Results for films with (11-20) faces: electron affinity and band gap

Using SIESTA 5.4.2 at the PW91 level, we obtain the electron affinity and band gap of 7 films with (11-20) faces, listed in the table. The crystal structures stem from an earlier relaxation with PBE.

```
crystal	crystal structure	film	electron affinity (eV)	band gap (eV)
MgZn2SeS2(11-20)	P3m1	5.9 Å	3.164	2.742
ZnBeO2(11-20)	P3m1	8.9 Å	3.351	2.556
ZnSiN2(11-20)	R3m	9.3 Å	4.081	1.218
Cd5Te2Se2S(11-20)	R3m	8.9 Å	4.161	1.454
Al2BAs3(11-20)	P3m1	7.7 Å	4.194	0.928
InBPN(11-20)	P3m1	6.8 Å	4.282	0.536
GaInN2(11-20)	R3m	8.5 Å	4.517	0.617
```

Among the crystals, GaInN2(11-20) reaches the largest electron affinity with 4.517 eV, while MgZn2SeS2(11-20) shows the smallest electron affinity with 3.164 eV. The table shows a tendency for the electron affinity to decrease as the band gap increases. A comparison of Cd5Te2Se2S(11-20) and ZnSiN2(11-20) runs against this tendency. Cd5Te2Se2S(11-20) has the larger band gap of the two (1.454 eV against 1.218 eV), while its electron affinity (4.161 eV) is larger than that of ZnSiN2(11-20) (4.081 eV). For the 3 crystals that contain zinc, the mean electron affinity is 3.532 eV, compared with 4.288 eV for the rest.